## Volume per atom and formation energy of crystals of space group Pmm2

This table covers 9 crystals of space group Pmm2. The columns give volume per atom and formation energy, calculated with PBEsol using GPAW 26.7.0. The mean atomic mass is not a result of the calculations. It follows from the formula.

| crystal | mean atomic mass (u) | volume per atom (Å³) | formation energy (eV/atom) |
|---|---|---|---|
| Nb2O5 | 37.97 | 12.227 | -2.69 |
| Al5NiAg2 | 51.17 | 15.255 | -0.11 |
| Ge2SeS | 64.07 | 20.594 | -0.27 |
| AlCu6Sn | 65.87 | 12.989 | -0.10 |
| WMoN2 | 76.95 | 9.982 | -0.42 |
| HfVSiGe | 82.54 | 15.803 | -0.33 |
| AgAsPI | 85.17 | 22.972 | 0.23 |
| Cu3Ag3SnSb | 94.34 | 16.393 | 0.06 |
| Ga3In2TlSb6 | 114.48 | 31.633 | -0.05 |

The formation energy ranges from -2.69 eV/atom for Nb2O5 to 0.23 eV/atom for AgAsPI. The volume per atom and the formation energy tend to rise together. Ge2SeS and AlCu6Sn go against the tendency. The volume per atom is larger for Ge2SeS, at 20.594 Å³ against 12.989 Å³. Its formation energy is still lower, at -0.27 eV/atom against -0.10 eV/atom.